For 6 crystals that contain rubidium, the band gap and mean nearest-neighbour distance were calculated with PBEsol using ABINIT, and the results are collected in the table below.

| crystal | band gap (eV) | mean nearest-neighbour distance (Å) |
|---|---|---|
| RbKCrF6 (F-43m) | 0.00 | 2.084 |
| Rb2AlAuF6 (Fm-3m) | 1.23 | 2.132 |
| Rb3NaLi4O4 (Pm) | 2.28 | 2.145 |
| Rb2KAlF6 (Fm-3m) | 6.56 | 2.148 |
| Rb2SeBr6 (Fm-3m) | 1.57 | 2.822 |
| Cs3Rb (Fm-3m) | 0.00 | 5.092 |

No clear connection between the band gap and the mean nearest-neighbour distance can be discerned in these data. The largest mean nearest-neighbour distance in the table belongs to Cs3Rb, at 5.092 Å, while the smallest is that of RbKCrF6, at 2.084 Å.

The band gaps reported here were obtained with PBEsol, which usually underestimates them relative to measurement.